### The formation energy and lattice parameter c of crystals of space group C2/c that contain carbon

Each row of the table is one of 9 crystals of space group C2/c that contain carbon. The columns give the formation energy and lattice parameter c from PET-OMat-S calculations. UPET 0.3.1 was used for all of them.

```
crystal   formation energy (eV/atom)   c (Å)
CaC2                          -0.077  7.2828
NaLiC2                         0.076  6.1887
Ta2VC3                        -0.559  5.3781
TaNb2C3                       -0.564  5.5029
TiTaWC3                       -0.510  5.3862
HfNbC2                        -0.787  5.5953
Ta2NbC3                       -0.605  5.4933
HfNb2CN2                      -1.107  5.4813
Mn5C2                         -0.162  4.9552
```

- Compare the lattice parameter c with the formation energy. No clear pattern connects the two in this table.
- The formation energy is highest for NaLiC2 (0.076 eV/atom). It is lowest for HfNb2CN2 (-1.107 eV/atom).
- The lattice parameter c of TaNb2C3 is 5.5029 Å, and that of HfNb2CN2 is 5.4813 Å. These are close. The formation energy is not: -0.564 eV/atom for TaNb2C3, -1.107 eV/atom for HfNb2CN2.